Calculations with PBEsol in VASP gave the maximum shift of a host atom and maximum gap near the Fermi level of the 10 fluorine interstitials in crystals that contain silicon listed here.

| crystal | crystal structure | defect | max. shift of a host atom (Å) | max. gap near the Fermi level (eV) |
|---|---|---|---|---|
| Si5Ge | P3m1 | F interstitial, cell of 25 atoms | 0.031 | 0.52 |
| HfSiC2 | R3m | F interstitial, cell of 29 atoms | 0.088 | 1.26 |
| Si2GeN4 | Imma | F interstitial, cell of 29 atoms | 0.107 | 1.81 |
| Si4SnC5 | P3m1 | F interstitial, cell of 31 atoms | 0.135 | 1.20 |
| Si | I4_1/amd | F interstitial, −0.8% biaxial strain in the (001) plane, cell of 33 atoms | 0.579 | 0.29 |
| Hf2SiGeO8 | I-4 | F interstitial, cell of 25 atoms | 0.611 | 3.73 |
| Si3GeO8 | C2 | F interstitial, cell of 25 atoms | 0.621 | 4.49 |
| MgZnSi2O6 | R3 | F interstitial, cell of 41 atoms | 1.016 | 2.08 |
| Mg2SiO4 | spinel | F interstitial, cell of 29 atoms | 1.075 | 2.45 |
| Mg2SiGeO6 | Cm | F interstitial, cell of 31 atoms | 1.179 | 2.84 |

The crystals with the larger maximum shift of a host atom generally also had the larger maximum gap near the Fermi level. The tendency did not hold for the F interstitial in Si and the F interstitial in HfSiC2. With a larger maximum shift of a host atom (0.579 Å against 0.088 Å), the F interstitial in Si nevertheless had the smaller maximum gap near the Fermi level of the two (0.29 eV against 1.26 eV). Taken separately, the 5 crystals that contain oxygen averaged 3.12 eV in maximum gap near the Fermi level, while the others averaged 1.02 eV.